All entries are calculated values: the minimum optical phonon frequency and Debye temperature of 7 crystals of space group C2/m, computed with PBE using the unnamed plane-wave code.

```
crystal,min. optical phonon at Γ (cm⁻¹),elastic Debye temperature (K)
Sc4AlN5,190.0,879.35
Sc4InN5,123.2,729.07
NiCu2Pt,106.4,337.79
Sc4GaN5,106.0,766.48
ZnWO3,91.5,355.20
Cu3Au5Sn8,28.6,188.73
NaLi2Bi3S6,-28.9,242.01
```

A higher minimum optical phonon frequency is, for most entries, accompanied by a higher Debye temperature. Compared with Sc4GaN5, Sc4InN5 combines a higher minimum optical phonon frequency (123.2 cm⁻¹ versus 106.0 cm⁻¹) with a lower Debye temperature (729.07 K versus 766.48 K), contrary to the tendency stated above. The highest Debye temperature in the table belongs to Sc4AlN5 (879.35 K), the lowest Debye temperature to Cu3Au5Sn8 (188.73 K). The mean Debye temperature is 791.63 K for the 3 crystals that contain scandium and 280.93 K for all other crystals in the table. Down the group, the Debye temperature falls at each step: Sc4AlN5 879.35 K, Sc4GaN5 766.48 K, Sc4InN5 729.07 K. In the table, negative phonon frequencies stand for imaginary frequencies. Where they occur, the structure is not stable in the given form.